For 19 films with (11-20) faces, the density of states near the Fermi level and work function were calculated with LDA using VASP, and the results are given in the table. The calculations were carried out on structures that had already been relaxed with PBE.

```
crystal          crystal structure                    film  DOS within 0.2 eV of the Fermi level (states/eV per atom)  work function (eV)
Y2C(11-20)                    R-3m                   7.2 Å                                                      0.928               2.954
Ti2O(11-20)              CdI2 type                   4.5 Å                                                      1.043               3.521
TiAl(11-20)                WC type                   8.6 Å                                                      0.972               3.591
HfWN2(11-20)                 P-6m2                   5.5 Å                                                      0.206               3.790
TaNbC(11-20)                  P3m1                   7.8 Å                                                      0.642               3.797
TiSiN2(11-20)                 R-3m                   4.2 Å                                                      0.546               4.283
NbN(11-20)                 WC type                   5.9 Å                                                      0.651               4.284
NbP(11-20)                 WC type                   8.3 Å                                                      0.559               4.337
AlAg(11-20)                   R-3m                  10.4 Å                                                      0.389               4.507
AlCu(11-20)                   R-3m                   7.0 Å                                                      0.334               4.663
Pd2TeSe(11-20)               P-6m2                   4.1 Å                                                      1.199               4.745
NiPdTeSe(11-20)               P3m1                   4.0 Å                                                      1.140               4.773
Ta3Mo2N5(11-20)                  –  7 Å, Mo at the surface                                                      0.652               4.795
CuRh(11-20)                WC type                   4.0 Å                                                      1.431               4.815
WN(11-20)                        –   7 Å, W at the surface                                                      0.652               4.830
MnCoS2(11-20)                 R-3m                   5.3 Å                                                      0.948               4.854
MoSiC2(11-20)               P6_3mc                   4.7 Å                                                      0.333               4.979
MnCrTe2(11-20)                 R3m                   8.9 Å                                                      0.953               5.019
CoPtSi4(11-20)                R-3m                   5.8 Å                                                      0.490               5.118
```

The highest density of states near the Fermi level in the table is found for CuRh(11-20) (1.431 states/eV per atom), and the lowest density of states near the Fermi level for HfWN2(11-20) (0.206 states/eV per atom). No clear relation between work function and density of states near the Fermi level is apparent in this table. The density of states near the Fermi level of AlCu(11-20) is 0.334 states/eV per atom, that of Pd2TeSe(11-20) is 1.199 states/eV per atom, although their work functions are close, at 4.663 eV and 4.745 eV.